Values of minimum direct gaps were computed with LDA in ABINIT for 6 crystals that contain lead. They are listed below. The calculations used crystal structures relaxed with rev-vdW-DF2. Values of the mean atomic mass follow from the composition and were not obtained from the calculations.

| crystal | mean atomic mass (u) | minimum direct gap (eV) |
|---|---|---|
| Pb2SeS (Amm2) | 131.36 | 0.8 |
| PbS (P6_3mc) | 119.63 | 0.6 |
| PbO (Pbcm) | 111.60 | 2.1 |
| SnPbO2 (P4/nmm) | 89.48 | 1.6 |
| SnPbO2 (Pma2) | 89.48 | 1.8 |
| PbZrO3 (P4mm) | 69.28 | 2.6 |

With 2.6 eV, PbZrO3 has the largest minimum direct gap in the table, while PbS has the smallest, 0.6 eV. Crystals with a higher mean atomic mass mostly have a smaller minimum direct gap. This does not hold for PbO and SnPbO2 (P4/nmm): PbO has the higher mean atomic mass of the two, 111.60 u compared with 89.48 u, while its minimum direct gap of 2.1 eV is larger than the 1.6 eV of SnPbO2 (P4/nmm).